# Table of net spin moments per atom for crystals of three elements

This report covers 14 crystals of three elements. Their net spin moments per atom were obtained from WC calculations carried out with FLEUR. We did not relax the structures with the same method. They had been relaxed with LDA before these calculations. The mean atomic mass is included for reference and is simply worked out from the formula of each crystal.

| crystal | structure | mean atomic mass (u) | net moment per atom (μB) |
|---|---|---|---|
| V4Co7Ge6 | Im-3m | 62 | 0.3 |
| HfTa2Fe | P4/mmm | 149 | 0.1 |
| CrPdO2 | C2/m | 48 | 0.0 |
| In2CoNi | P4/mmm | 87 | 0.1 |
| Co4Cu3Ag | P-6m2 | 67 | 0.8 |
| Fe3RhN | Pm-3m | 57 | 1.4 |
| NdAlGe | I4_1md | 81 | 1.2 |
| Al2Co2Ni | P3m1 | 46 | 0.4 |
| CdCuF4 | P4/mmm | 42 | 0.0 |
| Fe3NiB2 | Fmm2 | 41 | 0.8 |
| ZnCo2Au | C2/m | 95 | 0.7 |
| Co4CuAg3 | P-6m2 | 78 | 0.8 |
| CdCoF4 | P4/mmm | 41 | 0.0 |
| MnPdGe | P-62m | 78 | 1.1 |

Taken side by side, the net spin moment per atom and the mean atomic mass of these crystals scatter without a clear pattern.